## Computed formation energy, volume per atom and density of crystals of two elements

The following table reports calculated values of the formation energy, volume per atom and density for 9 crystals of two elements, obtained at the PBE level in VASP.

<table>
<tr><th>crystal</th><th>structure</th><th>formation energy (eV/atom)</th><th>volume per atom (Å³)</th><th>density (g/cm³)</th></tr>
<tr><td>HfS2</td><td>I4_1/amd</td><td>−1.46</td><td>23.86</td><td>5.63</td></tr>
<tr><td>PdBi</td><td>Cmc2_1</td><td>−0.29</td><td>21.98</td><td>11.91</td></tr>
<tr><td>Mg5Al2</td><td>C2/m</td><td>0.01</td><td>21.48</td><td>1.94</td></tr>
<tr><td>Ta5As4</td><td>I4/m</td><td>−0.51</td><td>18.75</td><td>11.85</td></tr>
<tr><td>Li5Sn2</td><td>R-3m</td><td>−0.41</td><td>18.09</td><td>3.57</td></tr>
<tr><td>NbGe2</td><td>Pnma</td><td>−0.25</td><td>17.30</td><td>7.62</td></tr>
<tr><td>TaAl5</td><td>R-3c</td><td>−0.20</td><td>16.34</td><td>5.35</td></tr>
<tr><td>NiAg</td><td>WC type</td><td>0.28</td><td>14.39</td><td>9.61</td></tr>
<tr><td>NiCu5</td><td>R-3m</td><td>0.41</td><td>14.10</td><td>7.39</td></tr>
</table>

- In most of these crystals a larger volume per atom is matched by a lower formation energy, although this holds as a tendency rather than a rule.
- One pair that goes against it is PdBi and Ta5As4. Although PdBi has the larger volume per atom, 21.98 Å³ compared with 18.75 Å³, its formation energy of −0.29 eV/atom is higher than the −0.51 eV/atom of Ta5As4.
- A further exception is found in Mg5Al2 and Li5Sn2: Mg5Al2 has the larger volume per atom (21.48 Å³ against 18.09 Å³), yet its formation energy of 0.01 eV/atom is higher than the −0.41 eV/atom of Li5Sn2.
- The formation energy spans the range from −1.46 eV/atom for HfS2 to 0.41 eV/atom for NiCu5.

PBE usually gives volumes slightly larger than measured ones, and hence densities that are slightly too low.